Calculations with LDA in CP2K were performed for 7 crystals of space group P-3m1 that contain hydrogen, and the resulting mean nearest-neighbour distance and density are collected in the table below. It should be noted that the mean atomic mass is taken from the formula rather than from the calculations.

| crystal | mean nearest-neighbour distance (Å) | density (g/cm³) | mean atomic mass (u) |
|---|---|---|---|
| CaH2O2 | 1.2496 | 2.470 | 14.82 |
| SiH | 1.4935 | 1.603 | 14.55 |
| CdH2O2 | 1.2439 | 5.226 | 29.28 |
| MgH2O2 | 1.1999 | 2.564 | 11.66 |
| Mg3H4Se5 | 1.8929 | 3.660 | 39.32 |
| MgAl2H8 | 1.6229 | 1.136 | 7.85 |
| Si3H | 1.9124 | 2.057 | 21.32 |

Crystals with a higher density mostly have a higher mean atomic mass as well. This does not hold for MgH2O2 and Si3H. The density of MgH2O2 is higher (2.564 g/cm³ against 2.057 g/cm³), but its mean atomic mass is lower (11.66 u against 21.32 u). Despite its heavier atoms, Si3H is less dense than MgH2O2. Each atom of Si3H occupies more room (17.20 Å³ against 7.55 Å³), and because density equals mean atomic mass over volume per atom, this accounts for the difference.